# Crystals that contain hafnium: formation energy and volume per atom

Each row of the table is one of 12 crystals that contain hafnium. The columns give the formation energy and volume per atom. These are results of PBEsol calculations in VASP 6.6.1.

| crystal | formation energy (eV/atom) | volume per atom (Å³) |
|---|---|---|
| RbHfCu3Se4 (P-43m) | -0.55 | 26.54 |
| Zr3Hf5S4 (Cm) | -1.13 | 19.15 |
| HfTi3S8 (C2/m) | -1.30 | 18.90 |
| ScHfV2W2 (Imm2) | 0.02 | 16.85 |
| HfTi3N2 (Amm2) | -1.44 | 12.80 |
| HfTi2NbO8 (C222) | -3.13 | 12.39 |
| Zr4Hf2CN5 (P3m1) | -1.83 | 11.81 |
| Zr4Hf2CO5 (P3m1) | -2.25 | 11.79 |
| Zr3HfN4 (R-3m) | -1.98 | 11.69 |
| HfTa2NbN4 (P3m1) | -1.45 | 10.64 |
| ZrHf2TiVN5 (Imm2) | -1.77 | 10.55 |
| Hf3Ti4N7 (C2/m) | -1.94 | 10.27 |

As a rule, a larger volume per atom goes with a higher formation energy in this table. An exception is HfTi2NbO8. Its volume per atom of 12.39 Å³ is larger than the 10.55 Å³ of ZrHf2TiVN5. Its formation energy of -3.13 eV/atom is lower than the -1.77 eV/atom of ZrHf2TiVN5. 6 crystals in the table contain nitrogen. Their mean volume per atom is 11.29 Å³. The mean for the others is 17.60 Å³.